### Work function and density of states near the Fermi level of films that contain nickel

Calculated values of the work function and density of states near the Fermi level are reported for 16 films that contain nickel. All calculations were performed with VASP 6.6.1 at the PBEsol level.

```
crystal,crystal structure,film,work function (eV),DOS within 0.2 eV of the Fermi level (states/eV per atom)
Ni2Pt4Mo3(001),–,"12 Å, Ni at the surface",5.14,1.045
CoNiB2(010),Amm2,7.2 Å,5.10,0.593
NiPt2RuSi4(110),–,"9 Å, Ru at the surface",5.06,0.354
VNiPt(110),Pmmm,4.3 Å,4.96,0.794
Co3Ni5Ru2Si20(11-20),–,"9 Å, Ru at the surface",4.96,0.380
NiTeSe(11-20),P3m1,9.2 Å,4.81,0.514
Co3NiSi4(001),–,"9 Å, Ni at the surface",4.75,0.469
Ni4Si3Ge(100),–,"10 Å, Ge at the surface",4.73,0.422
ZnGaNi2(110),P4/mmm,4.0 Å,4.72,0.685
NiCu5(100),C2/m,11.3 Å,4.60,0.458
NiCu3Ag2(010),–,"11 Å, Ag at the surface",4.57,0.383
NiCu(11-20),–,"7 Å, Cu at the surface",4.54,1.049
Ni4BiAs3(100),Imm2,3.7 Å,4.48,0.505
Al2Ni(001),Immm,16.0 Å,4.18,0.465
HfNi(001),Cmcm,10.0 Å,4.12,0.778
YNi(001),–,"11 Å, Ni at the surface",3.17,0.636
```

- The work function and the density of states near the Fermi level of the listed crystals do not appear to be correlated in any clear way.
- The 4 crystals that contain silicon show a mean density of states near the Fermi level of 0.406 states/eV per atom, compared with 0.659 states/eV per atom for the remaining ones.
- The densities of states near the Fermi level range from 0.354 states/eV per atom for NiPt2RuSi4(110) to 1.049 states/eV per atom for NiCu(11-20).
- A close match in work function between NiCu3Ag2(010) (4.57 eV) and NiCu(11-20) (4.54 eV) is not reflected in the density of states near the Fermi level, which amounts to 0.383 states/eV per atom and 1.049 states/eV per atom, respectively.